Table of surface energy and mean nearest-neighbour distance: films with (100) faces

The surface energy and mean nearest-neighbour distance below were calculated for 17 films with (100) faces with SevenNet-0, using SevenNet 0.13.0.

| crystal | crystal structure | film | surface energy (J/m²) | mean nearest-neighbour distance (Å) |
|---|---|---|---|---|
| K2MgCl4(100) | I4/mmm | 9.8 Å | 0.16 | 2.68 |
| Ti2MoGe2(100) | P4/mbm | 13.2 Å | 1.96 | 2.59 |
| Mn2Ga5(100) | P4/mbm | 13.0 Å | 0.90 | 2.58 |
| TaSi2(100) | I4/mmm | 9.8 Å | 1.55 | 2.57 |
| WMoSi4(100) | C2/m | 7.9 Å | 1.23 | 2.56 |
| LaRhSi3(100) | I4mm | 8.6 Å | 0.94 | 2.52 |
| FeCo(100) | Cmmm | 7.1 Å | 2.64 | 2.45 |
| PtIrGe2(100) | Pmn2_1 | 7.4 Å | 0.99 | 2.43 |
| GaAlP2(100) | P-4m2 | 9.7 Å | 0.77 | 2.35 |
| Ni2SiGe(100) | Pmn2_1 | 5.1 Å | 1.27 | 2.29 |
| Sc5AlN6(100) | C2/m | 14.2 Å | 2.22 | 2.13 |
| In2O3(100) | C2/m | 17.4 Å | 0.65 | 2.12 |
| Si2GeC(100) | Pmn2_1 | 6.7 Å | 0.92 | 2.00 |
| ZrTiO4(100) | C2/m | 12.1 Å | 0.74 | 1.93 |
| Co2MoB4(100) | Immm | 6.0 Å | 2.52 | 1.93 |
| ZnGeO3(100) | Pnma | 10.1 Å | 0.70 | 1.90 |
| AlB2N3(100) | I-4m2 | 5.4 Å | 0.33 | 1.49 |

Here mean nearest-neighbour distance says little about surface energy. Mean nearest-neighbour distance barely separates Sc5AlN6(100) from In2O3(100) (2.13 Å, 2.12 Å). Surface energy does: 2.22 J/m² against 0.65 J/m². The mean nearest-neighbour distance is largest for K2MgCl4(100), at 2.68 Å, and smallest for AlB2N3(100), at 1.49 Å.